Mean nearest-neighbour distance and band gap of single layers that contain oxygen: calculated values

The mean nearest-neighbour distance and band gap of 19 single layers that contain oxygen are given below. These values come from calculations with r2SCAN in VASP.

| crystal | mean nearest-neighbour distance (Å) | band gap (eV) |
|---|---|---|
| CdPO3 | 1.709 | 2.01 |
| SnPbO2 | 2.252 | 2.95 |
| TaVMoO8 | 1.760 | 1.76 |
| MgGeSn2O4 | 2.054 | 2.82 |
| CdGe5O6 | 1.964 | 1.51 |
| ZrMo2O8 | 1.783 | 3.70 |
| WTeO6 | 1.837 | 0.15 |
| Cd2SbPO6 | 1.852 | 0.78 |
| CuSnO2 | 2.000 | 0.00 |
| Al4TeSeSO | 2.194 | 0.72 |
| Bi3SbS4O2 | 2.346 | 2.18 |
| CdSnO2 | 2.202 | 1.81 |
| TiBrO | 2.203 | 0.00 |
| CdWMoO6 | 1.902 | 0.00 |
| HfGeO3 | 2.005 | 3.25 |
| ZrO2 | 2.115 | 4.96 |
| Cs2O | 2.860 | 0.90 |
| BiSbS2O | 2.328 | 2.05 |
| NbIBrO | 2.296 | 1.16 |

Two crystals can match in the mean nearest-neighbour distance and still differ in the band gap. For CuSnO2 and HfGeO3 the mean nearest-neighbour distances are 2.000 Å and 2.005 Å. The band gaps are 0.00 eV and 3.25 eV. Plotting the band gap against the mean nearest-neighbour distance would give a scattered picture. In this table the two show no clear connection.